This table covers 13 crystals of space group I-42m that contain selenium. It shows the c-axis lattice thermal conductivity at 300 K and lattice parameter a of each. The values were computed with r2SCAN, using the unnamed plane-wave code.

| crystal | c-axis lattice thermal conductivity at 300 K (W/(m K)) | a (Å) |
|---|---|---|
| CdAg2GeSe4 | 0.5 | 5.8918 |
| Cu3SbSe4 | 4.3 | 5.6642 |
| TlCd2AgSe4 | 2.3 | 6.1702 |
| CdAg2SnSe4 | 0.6 | 6.0087 |
| Zn2AlAgSe4 | 3.2 | 5.8122 |
| CdAg2SiSe4 | 0.5 | 5.8331 |
| AlCd2AgSe4 | 2.1 | 6.0750 |
| InCd2AgSe4 | 2.4 | 6.1482 |
| GaCd2AgSe4 | 2.1 | 6.0822 |
| MgAg2SnSe4 | 0.7 | 5.9401 |
| Mg2AlAgSe4 | 2.8 | 5.9956 |
| Cu2AgSbSe4 | 1.1 | 5.8487 |
| Cu2AgPSe4 | 0.8 | 5.7885 |

The lattice parameter a ranges from 5.6642 Å to 6.1702 Å. The low end is Cu3SbSe4. The high end is TlCd2AgSe4. Knowing the c-axis lattice thermal conductivity at 300 K does not help to predict the lattice parameter a for these crystals. Only one element differs along CdAg2SiSe4 5.8331 Å, CdAg2GeSe4 5.8918 Å, CdAg2SnSe4 6.0087 Å. It moves down the periodic table within its group. The lattice parameter a goes up each time. The mean lattice parameter a is 5.7671 Å for the 3 crystals that contain copper. It is 5.9957 Å for the others.